Calculated values, r2SCAN in GPAW: minimum direct gaps for 18 crystals that contain aluminium, one row per crystal. Mean atomic masses follow from the formulas alone.

| crystal | mean atomic mass (u) | minimum direct gap (eV) |
|---|---|---|
| AlIn4As4P (Cm) | 81.7 | 0.6 |
| AlGa4As5 (I-4) | 68.0 | 1.3 |
| AlGa3SbAs3 (Amm2) | 72.8 | 0.7 |
| Al2Ru (Fddd) | 51.7 | 1.3 |
| ScAlO3 (P4/mbm) | 24.0 | 2.7 |
| La2LuAl3O9 (Cmmm) | 45.2 | 4.1 |
| Al3GaH12 (R-3m) | 10.2 | 3.7 |
| BaZrAl2O6 (R32) | 37.9 | 3.5 |
| ScAl2InSe6 (Cm) | 68.8 | 1.5 |
| AlGaIn8As10 (Cm) | 88.2 | 0.3 |
| AlGa2SbP2 (P3m1) | 58.4 | 0.3 |
| LuTa2AlO8 (P2) | 57.7 | 4.4 |
| AlIn7As8 (P-42m) | 89.4 | 0.4 |
| AlInCu2O4 (P2/m) | 41.6 | 1.5 |
| ScAlO3 (R32) | 24.0 | 5.1 |
| Al4SbAs3 (Cm) | 56.8 | 1.5 |
| AlIn5N6 (R3) | 57.1 | 0.6 |
| La2ScAlO6 (P-6m2) | 44.6 | 3.8 |

For LuTa2AlO8 and Al4SbAs3 the mean atomic mass is almost the same (57.7 u, 56.8 u). The minimum direct gap is not: 4.4 eV for LuTa2AlO8, 1.5 eV for Al4SbAs3. Crystals with a higher mean atomic mass mostly have a smaller minimum direct gap, though not in every case. One exception is LuTa2AlO8: its mean atomic mass is higher than that of AlInCu2O4 (57.7 u against 41.6 u), yet its minimum direct gap is larger (4.4 eV against 1.5 eV).